This section turns to 11 crystals of space group P2_1/c, whose minimum direct gap, effective hole mass and formation energy were computed with PBEsol as implemented in VASP and are listed in the table that follows.

| crystal | minimum direct gap (eV) | hole mass (mₑ) | formation energy (eV/atom) |
|---|---|---|---|
| AgP2 | 0.643 | 0.3 | -0.04 |
| ZrS2 | 0.853 | 0.4 | -1.57 |
| HfTiPb2O6 | 1.340 | 0.6 | -2.52 |
| RuSbS | 1.094 | 0.6 | -0.53 |
| NaBS2 | 2.022 | 0.7 | -0.71 |
| ScAl2BiO6 | 1.799 | 1.1 | -2.57 |
| HfZn2SnO6 | 2.432 | 1.4 | -2.14 |
| NbAlO4 | 2.217 | 1.6 | -2.72 |
| SrLa2SnO6 | 1.835 | 1.7 | -2.80 |
| LiCO2 | 3.356 | 1.8 | -1.67 |
| CuBO2 | 1.683 | 2.5 | -1.57 |

There is a general tendency for the minimum direct gap to increase along with the effective hole mass: a larger effective hole mass usually goes together with a larger minimum direct gap. An exception can be seen in CuBO2 compared with HfZn2SnO6, since CuBO2 has a larger effective hole mass (2.5 mₑ as opposed to 1.4 mₑ) but a smaller minimum direct gap (1.683 eV as opposed to 2.432 eV).